# Calculated band gap and lattice parameter a of crystals of space group I-4 that contain phosphorus

This table contains 11 crystals of space group I-4 that contain phosphorus. Their band gap and lattice parameter a were not taken from experiment but calculated with LDA in CP2K.

```
crystal    band gap (eV)   a (Å)
MgSi2GeP4           0.00  5.8146
Ga4BiSb2P           0.00  5.9358
Zn2GePbP4           0.55  5.5020
MgCdSn2P4           0.96  5.8447
Zn2SiGeP4           1.09  5.3464
ZnCdGe2P4           1.10  5.5156
MgCdSi2P4           1.33  5.6331
MgCdGe2P4           1.36  5.6888
BPS4                2.05  5.1525
Zn2GaPN4            2.67  4.4275
BPO4                7.73  4.2794
```

In general, a larger band gap goes with a smaller lattice parameter a in this table, although the relation does not hold for every pair. An exception to this tendency is MgCdGe2P4: its band gap is larger than that of Zn2GePbP4 (1.36 eV against 0.55 eV), yet its lattice parameter a is larger (5.6888 Å against 5.5020 Å). The series MgCdSi2P4 5.6331 Å, MgCdGe2P4 5.6888 Å, MgCdSn2P4 5.8447 Å differs only in one element, taken from successive periods of the same group. The lattice parameter a becomes larger at every step. The lattice parameter a ranges from 4.2794 Å for BPO4 to 5.9358 Å for Ga4BiSb2P.